## Computed formation energy, effective electron mass and mean nearest-neighbour distance for crystals that contain lithium

Calculated values of formation energy, effective electron mass and mean nearest-neighbour distance for 7 crystals that contain lithium are given below. All runs used PBEsol+D3(BJ) in GPAW.

```
crystal     structure  formation energy (eV/atom)  electron mass (mₑ)  mean nearest-neighbour distance (Å)
Na5Li3O4        P-43m                      -1.453                 0.4                                2.225
NaLiS2           P3m1                      -1.020                 0.5                                2.409
Li2CdGeO4        C2/m                      -1.768                 0.4                                1.979
Li2MgGeO4        C2/m                      -2.285                 0.4                                1.960
Li2Ga2TeS3         C2                      -0.961                 0.3                                2.350
Na3LiO2         Pn-3m                      -1.399                 0.4                                2.288
Na3Li5O4        P-43m                      -1.592                 0.5                                2.115
```

A larger mean nearest-neighbour distance tended to go with a higher formation energy in this table. NaLiS2 and Li2Ga2TeS3 were one exception. Although NaLiS2 had the larger mean nearest-neighbour distance (2.409 Å, against 2.350 Å for Li2Ga2TeS3), its formation energy of -1.020 eV/atom was lower than the -0.961 eV/atom of Li2Ga2TeS3. The formation energy was highest for Li2Ga2TeS3 (-0.961 eV/atom) and lowest for Li2MgGeO4 (-2.285 eV/atom).

Calculations like these do not tell whether a crystal can be made. Some of the crystals listed exist only on paper.